Computed density and volume per atom for a set of crystals of space group Cmc2_1

The table below lists the density and volume per atom of 9 crystals of space group Cmc2_1, as calculated with PET-OMat-S in UPET. The column of mean atomic mass is given for reference and follows from the formula alone.

```
crystal,density (g/cm³),mean atomic mass (u),volume per atom (Å³)
Si2N2O,2.737,20.0,12.2
Sc2GaN3,4.302,33.6,13.0
Mg2CdS3,2.958,42.9,24.1
Al3As2P,3.208,43.6,22.6
Mg3Se2S,2.845,43.8,25.6
ZnCd2S3,4.456,64.4,24.0
TaNbN2,11.358,75.5,11.0
AlIn2As3,4.869,80.2,27.4
Co3Ir,12.853,92.3,11.9
```

The lowest density was calculated for Si2N2O, 2.737 g/cm³, whereas Co3Ir reaches the highest density in the set, 12.853 g/cm³. A broad positive relation between mean atomic mass and density is observed: a higher mean atomic mass mostly goes with a higher density. A counterexample is Mg3Se2S, whose mean atomic mass (43.8 u) is higher than that of Sc2GaN3 (33.6 u) but whose density (2.845 g/cm³) is lower than the value for Sc2GaN3 (4.302 g/cm³). Mg3Se2S is less dense than Sc2GaN3 despite its heavier atoms. This follows from the larger volume per atom of Mg3Se2S, 25.6 Å³ against 13.0 Å³.